Calculated with r2SCAN in the unnamed code: ionisation energy and mean nearest-neighbour distance of 9 films with (100) faces that contain oxygen.

```
crystal         crystal structure    film  ionisation energy (eV)  mean nearest-neighbour distance (Å)
Ca2PtO4(100)                 Pbam   8.6 Å                     4.3                                 2.09
MgZn4O5(100)                 C2/m   4.3 Å                     5.1                                 1.87
GeO2(100)                  rutile   8.9 Å                     8.8                                 1.84
V2O5(100)                    Pmmn   8.8 Å                     7.5                                 1.68
CdSO4(100)                 Pmn2_1  13.0 Å                     7.9                                 1.60
SrBiIO2(100)                 Cmcm   5.9 Å                     6.6                                 2.45
WO3(100)                   P4/ncc   5.2 Å                     8.7                                 1.75
Ba2ZrO4(100)               I4/mmm   4.2 Å                     4.0                                 2.19
Ba2Sr2P2O(100)             I4/mmm   9.6 Å                     2.3                                 2.78
```

Ba2Sr2P2O(100) has the largest mean nearest-neighbour distance in the table, 2.78 Å. CdSO4(100) has the smallest, 1.60 Å. Crystals with a higher ionisation energy mostly have a smaller mean nearest-neighbour distance. The tendency does not always hold. For GeO2(100), the ionisation energy is higher than for V2O5(100) (8.8 eV against 7.5 eV), and still its mean nearest-neighbour distance is larger (1.84 Å against 1.68 Å).